**Table of band gaps, crystals of space group Fm-3m**

For 12 crystals of space group Fm-3m, the band gaps were calculated with WC using FLEUR. The results are collected in the following table. The structures used here are those obtained from a relaxation with PBEsol. The mean atomic mass listed in the table is not a calculated result. It follows directly from the chemical formula. Band gaps calculated with WC are usually smaller than measured ones.

```
crystal	mean atomic mass (u)	band gap (eV)
Ba2HfTiS6	69.34	0.0
MnFe3	55.62	0.0
NbHg6	185.21	0.0
Rb2InAgBr6	87.30	0.0
TiNbCl6	44.18	0.0
Rb2MgZnH6	26.67	0.2
Cs2PdBr6	94.63	0.6
K3As	48.05	0.7
HfTiSn2O6	55.98	1.7
LaAl2BiO6	49.78	2.2
Na2ScInF6	31.97	2.5
Cs3TlCl6	81.58	2.6
```

Comparing the band gap with the mean atomic mass across the table reveals no clear pattern.